**Calculated transverse speed of sound and bulk modulus of crystals that contain arsenic**

This report covers 11 crystals that contain arsenic. Their transverse speed of sound and bulk modulus were obtained from PET-MAD-S 1.6 calculations carried out in UPET 0.3.1 and are given in the following table.

```
crystal             transverse speed of sound (km/s)  bulk modulus (GPa)
Nb3AsP2 (Cm)                                     3.7              164.50
OsAs2 (Pnnm)                                     3.5              162.21
InB5Sb4As2 (P3m1)                                3.2               93.44
InBAsP (P-4m2)                                   3.1               92.56
Ga4As3P (Pmm2)                                   2.9               65.88
Al2Ga2InAs5 (Imm2)                               2.8               63.53
Ga2InSb3As2P4 (P1)                               2.2               45.59
In4As3P (Amm2)                                   2.2               57.81
BaAsF (Cmcm)                                     2.0               45.43
BaAs (P-6m2)                                     1.9               34.97
NaLiSn4As4 (P2/m)                                1.9               37.47
```

A higher transverse speed of sound is, for the most part, accompanied by a higher bulk modulus. Of the crystals in the table, Nb3AsP2 has the highest bulk modulus, at 164.50 GPa, and BaAs the lowest, at 34.97 GPa.